Density of states near the Fermi level, formation energy and volume per atom of crystals of space group P-6m2

Listed below are 11 crystals of space group P-6m2 with their density of states near the Fermi level, formation energy and volume per atom, as calculated with PBEsol in GPAW. The mean atomic mass came from the formula alone and needed no calculation.

```
crystal,DOS within 0.2 eV of the Fermi level (states/eV per atom),mean atomic mass (u),formation energy (eV/atom),volume per atom (Å³)
InTl3C3,0.20,109.1,1.4429,19.253
Cu3SbP,0.60,68.7,0.2006,18.441
Ag3Au3Sb2,0.29,144.8,0.0123,18.812
RhRu5,0.88,101.4,-0.0030,13.368
In2Ni3Ag,0.59,85.6,-0.0566,16.280
AlGaMo4C2,0.55,63.1,-0.2112,13.017
Sc4ZnPb,1.38,75.4,-0.3128,21.384
ZrRuN2,0.68,55.1,-0.3380,10.735
HfTaNi6,0.47,88.9,-0.4537,12.175
HfTiC2,0.13,62.6,-0.7864,11.025
TaNb3N4,0.19,64.5,-1.3280,10.397
```

The crystals with the larger volume per atom generally also had the higher formation energy. Compared with Cu3SbP, Sc4ZnPb had a larger volume per atom, 21.384 Å³ against 18.441 Å³, but a lower formation energy, -0.3128 eV/atom against 0.2006 eV/atom, contrary to the tendency. Of the crystals listed, Sc4ZnPb had the largest volume per atom, 21.384 Å³, and TaNb3N4 had the smallest volume per atom, 10.397 Å³.